Calculated band gap, electron affinity and ionisation energy of films that contain selenium

We calculated the band gap, electron affinity and ionisation energy of 10 films that contain selenium. The method was PBE, and the runs were done in CP2K 2026.2. One point on the geometry. The structures come from an earlier relaxation with PBEsol.

```
crystal            crystal structure                    film  band gap (eV)  electron affinity (eV)  ionisation energy (eV)
PdPtSe4(001)                  P2_1/c                  11.8 Å           0.17                    4.42                    4.59
MnCdTeSe(11-20)                  R3m                   8.7 Å           0.56                    4.15                    4.71
Sc2GeTe2Se2(100)                Imm2                   5.6 Å           0.59                    4.15                    4.73
Ge2TeSe(11-20)                   R3m                   4.0 Å           0.63                    4.10                    4.72
Ge4Sn2Te3Se3(010)                 Cm                  18.8 Å           0.33                    4.06                    4.39
Pb3Te2Se(10-10)                P-3m1                  11.6 Å           0.38                    4.02                    4.40
Pb5TeSe4(100)                   C2/m                   6.3 Å           0.53                    3.97                    4.50
SnPbTeSe(11-20)                  R3m                   8.8 Å           0.76                    3.77                    4.54
Y4TeSeC2(11-20)                    –  7 Å, Te at the surface           0.70                    2.94                    3.64
LaCuSeO(100)                  P4/nmm                   6.0 Å           1.05                    2.19                    3.24
```

The electron affinity and the band gap tend to go opposite ways. A larger electron affinity usually comes with a smaller band gap. There can be exceptions. Sc2GeTe2Se2(100) and Pb3Te2Se(10-10) break the pattern. The electron affinity of Sc2GeTe2Se2(100) is larger: 4.15 eV against 4.02 eV. But its band gap is larger: 0.59 eV against 0.38 eV. In the table, LaCuSeO(100) has the largest band gap. That value is 1.05 eV. At the other end sits PdPtSe4(001), with 0.17 eV.